## Results: density, band gap and lattice parameter b for crystals of space group Pmmm that contain oxygen

I ran PBE calculations in CP2K 2026.2 for 10 crystals of space group Pmmm that contain oxygen and collected their density, band gap and lattice parameter b in the table below.

| crystal | density (g/cm³) | band gap (eV) | b (Å) |
|---|---|---|---|
| Si3SnO8 | 5.0 | 2.6 | 6.2034 |
| HfTi2SiO8 | 5.6 | 1.2 | 6.5167 |
| HfSiGe2O8 | 6.5 | 1.3 | 6.4529 |
| SiGe2PbO8 | 6.5 | 0.0 | 6.5600 |
| ZrHf2TiO8 | 7.1 | 2.1 | 6.7769 |
| Hf2SiGeO8 | 7.4 | 1.4 | 6.5073 |
| SiGePb2O8 | 7.5 | 0.0 | 6.6747 |
| BaZrHfPbO6 | 8.0 | 3.4 | 5.9260 |
| RuWO4 | 8.8 | 0.0 | 6.8547 |
| Ta3WO8 | 10.2 | 0.0 | 7.0074 |

On the whole, the lattice parameter b is smaller where the band gap is larger. An exception is ZrHf2TiO8: its band gap is larger than that of HfTi2SiO8 (2.1 eV against 1.2 eV), yet its lattice parameter b is larger (6.7769 Å against 6.5167 Å). I split the table: the 5 crystals that contain hafnium average 1.9 eV in band gap, the remaining ones 0.5 eV.

Volumes from PBE tend to be a little larger than measured ones, which makes the densities a little too low.